### Crystals that contain oxygen, calculated density of states near the Fermi level, volume per atom and density

The table below lists the density of states near the Fermi level, volume per atom and density of 19 crystals that contain oxygen, calculated with PBE in CP2K.

```
crystal,structure,DOS within 0.2 eV of the Fermi level (states/eV per atom),volume per atom (Å³),density (g/cm³)
IrO2,rutile,0.50,10.82,11.47
BaTa3O6,R3m,0.32,12.70,10.15
TaTeO,Cmmm,0.62,18.72,9.60
TiIrO3,R3c,0.61,10.94,8.74
La2PtO4,I4/mmm,0.32,15.45,8.24
LuFePO,P4/nmm,0.44,14.03,8.22
WSiO4,Cmmm,0.25,9.55,8.00
CaOsO3,I4/mcm,0.60,11.92,7.75
Zn6SnPbO2,Fm-3m,0.35,17.02,7.32
CaTaNb2O6,Amm2,0.32,12.82,6.51
BaNbO3,cubic perovskite,0.25,14.25,6.48
CoO,rock salt,1.90,9.67,6.44
RuO2,I4_1/amd,0.70,12.38,5.95
In2O,Pn-3m,0.58,23.01,5.91
Sr2TiNbO6,I4/m,0.22,12.92,5.30
CaMoO3,cubic perovskite,0.37,12.47,4.90
AlGaO3,cubic perovskite,0.45,9.92,4.84
VO2,P4_2/mnm,0.50,9.97,4.60
NbSiO4,I-4m2,0.58,11.28,4.54
```

The highest density of states near the Fermi level in the table belonged to CoO, at 1.90 states/eV per atom, and the lowest to Sr2TiNbO6, at 0.22 states/eV per atom. Across these crystals, the volume per atom gave no useful indication of the density of states near the Fermi level.